All 6 crystals that contain molybdenum in the table were run through the unnamed code with PBEsol to obtain their density of states at the Fermi level and volume per atom.

| crystal | DOS at the Fermi level (states/eV per atom) | volume per atom (Å³) |
|---|---|---|
| MoSe3 (ReO3 type) | 0.81 | 29.1 |
| MoS3 (ReO3 type) | 0.70 | 24.8 |
| MoSi2 (fluorite) | 0.75 | 16.3 |
| MoSi2 (P6/mmm) | 0.52 | 13.6 |
| Ca2TiMoO6 (P4/mmm) | 0.24 | 11.7 |
| Cr2MoCN2 (Amm2) | 0.57 | 8.6 |

As a rule, though with exceptions, the volume per atom is larger in crystals whose density of states at the Fermi level is higher. An exception is MoSi2 (fluorite) against MoS3. Its density of states at the Fermi level is higher (0.75 states/eV per atom against 0.70 states/eV per atom), yet its volume per atom is smaller (16.3 Å³ against 24.8 Å³). MoSe3 has the highest density of states at the Fermi level of the set, 0.81 states/eV per atom, while the lowest density of states at the Fermi level is that of Ca2TiMoO6, 0.24 states/eV per atom.